## Films that contain silicon and their calculated ionisation energy and minimum direct gap

The following table summarises the ionisation energy and minimum direct gap of 10 films that contain silicon, each calculated with PBE0@PBE as implemented in GPAW. The geometries entering these calculations come from a prior relaxation with PBEsol.

| crystal | crystal structure | film | ionisation energy (eV) | minimum direct gap (eV) |
|---|---|---|---|---|
| Lu2Si2O7(110) | C2/m | 15.9 Å | 8.459 | 6.71 |
| SiGeO4(010) | Cmmm | 12.3 Å | 9.536 | 5.02 |
| Hf3SiO8(010) | Cmmm | 9.9 Å | 8.737 | 4.78 |
| Si5Se2O8(001) | – | 9 Å, Se at the surface | 7.622 | 4.39 |
| SiC(10-10) | P6_3mc | 10.7 Å, H-capped | 5.974 | 4.23 |
| SiS2(110) | I-42d | 7.6 Å | 7.857 | 4.18 |
| HfSiO4(110) | F-43m | 5.8 Å | 7.062 | 3.48 |
| Si3H(111) | – | 9 Å, H-capped, H at the surface | 5.498 | 3.16 |
| Si3Br(111) | – | 9 Å, H-capped, Br at the surface | 6.020 | 2.90 |
| SiGe(110) | zinc blende | 15.7 Å, H-capped | 5.079 | 2.07 |

Looking down the table, one sees that the minimum direct gap mostly follows the ionisation energy: crystals with a higher ionisation energy usually have a larger minimum direct gap. A comparison of HfSiO4(110) with SiC(10-10) runs against this tendency: HfSiO4(110) has a higher ionisation energy (7.062 eV against 5.974 eV), and yet its minimum direct gap, 3.48 eV, is smaller than the 4.23 eV of SiC(10-10). The largest minimum direct gap in the table belongs to Lu2Si2O7(110), with 6.71 eV, and the smallest minimum direct gap to SiGe(110), with 2.07 eV.